PBEsol calculations in GPAW gave the volume per atom, maximum zone-centre phonon frequency without LO shift and minimum optical phonon frequency listed here for 6 crystals that contain aluminium.

```
crystal       structure  volume per atom (Å³)  max. phonon at Γ, no LO shift (cm⁻¹)  min. optical phonon at Γ (cm⁻¹)
YAl3           P6_3/mmc                19.191                                331.05                              128
AlInSi     half-Heusler                21.506                                216.94                              167
Al4Sb2AsP            Cm                25.241                                407.54                               53
KAl2TlCl8          Cmmm                25.517                                388.48                              -62
SrAlGaSe4        P4/nbm                26.044                                396.27                               48
AlInSbP            P3m1                27.043                                405.23                               46
```

The largest volume per atom belongs to AlInSbP at 27.043 Å³, the smallest volume per atom to YAl3 at 19.191 Å³. In most cases, a crystal with a larger volume per atom has a lower minimum optical phonon frequency. AlInSi goes against this: its volume per atom is larger than that of YAl3 (21.506 Å³ against 19.191 Å³), yet its minimum optical phonon frequency is higher (167 cm⁻¹ against 128 cm⁻¹). With 25.241 Å³ and 25.517 Å³, Al4Sb2AsP and KAl2TlCl8 are close in volume per atom, while their minimum optical phonon frequency is clearly apart (53 cm⁻¹ and -62 cm⁻¹).

In this table a negative frequency denotes an imaginary mode. Its presence means the structure is unstable as given. Some of these crystals exist only on paper, and calculations like these cannot tell whether all of them can be made.